## Electron affinity, minimum direct gap and ionisation energy across sheets that contain oxygen

VASP 6.6.1 calculations with r2SCAN+rVV10 give the electron affinity, minimum direct gap and ionisation energy of the 7 sheets that contain oxygen listed here. Structures were relaxed beforehand with PBE+D3(BJ).

| crystal | form | electron affinity (eV) | minimum direct gap (eV) | ionisation energy (eV) |
|---|---|---|---|---|
| V2O5 | 2 layers | 7.41 | 2.031 | 9.2 |
| WMoO4 | 2 layers | 5.65 | 1.768 | 6.7 |
| Si2CO2 | 3 layers | 4.24 | 3.245 | 7.4 |
| As2O3 | 2 layers | 2.44 | 4.059 | 6.4 |
| SnPbO2 | 2 layers | 2.02 | 1.924 | 3.5 |
| Li4I2O | 2 layers | 1.19 | 5.313 | 6.3 |
| AlHO2 | 2 layers | 0.88 | 5.185 | 6.1 |

Extremes of ionisation energy: V2O5 at 9.2 eV and SnPbO2 at 3.5 eV. Where the electron affinity is larger, the ionisation energy is usually higher too. The trend does not hold for WMoO4 and Si2CO2: with a larger electron affinity (5.65 eV against 4.24 eV), WMoO4 has a lower ionisation energy (6.7 eV against 7.4 eV).